**Calculated values of electron affinity, band gap and ionisation energy across films with (010) faces that contain nitrogen**

Below we give the electron affinity, band gap and ionisation energy for 9 films with (010) faces that contain nitrogen, as calculated with r2SCAN in the unnamed code. All calculations use structures that we first relax with PBE.

| crystal | crystal structure | film | electron affinity (eV) | band gap (eV) | ionisation energy (eV) |
|---|---|---|---|---|---|
| TaAlN2O(010) | Cc | 9.2 Å | 3.485 | 1.8 | 5.25 |
| AlWMo2N4(010) | Cm | 6.2 Å | 3.775 | 0.2 | 4.01 |
| ScAlIn2N4(010) | Cm | 5.2 Å | 3.788 | 1.0 | 4.80 |
| ScAlGaN3(010) | C2/c | 13.9 Å | 2.633 | 1.7 | 4.31 |
| Ga3InN4(010) | Cm | 6.6 Å | 4.361 | 1.5 | 5.83 |
| GaIn3N4(010) | Cm | 3.5 Å | 4.136 | 1.4 | 5.55 |
| Sc3Al2N5(010) | Immm | 8.9 Å | 2.771 | 1.3 | 4.02 |
| AlGaIn3As3N2(010) | Cm | 7.8 Å | 4.237 | 1.0 | 5.24 |
| AlGaIn3Sb3N2(010) | Cm | 8.0 Å | 4.215 | 0.6 | 4.81 |

Ga3InN4(010) has the highest ionisation energy in the table (5.83 eV), and AlWMo2N4(010) has the lowest ionisation energy (4.01 eV). The ionisation energy and the electron affinity follow a common trend: where the ionisation energy is higher, the electron affinity is usually larger too. The trend does not hold for TaAlN2O(010) and ScAlIn2N4(010). Although the ionisation energy of TaAlN2O(010) is higher (5.25 eV against 4.80 eV), its electron affinity is smaller (3.485 eV against 3.788 eV). Another exception involves AlWMo2N4(010) and ScAlGaN3(010). Here ScAlGaN3(010) shows the higher ionisation energy, 4.31 eV against 4.01 eV, and nevertheless a smaller electron affinity, 2.633 eV against 3.775 eV for AlWMo2N4(010). The 5 crystals that contain indium have a mean ionisation energy of 5.25 eV, and the remaining ones a mean ionisation energy of 4.40 eV.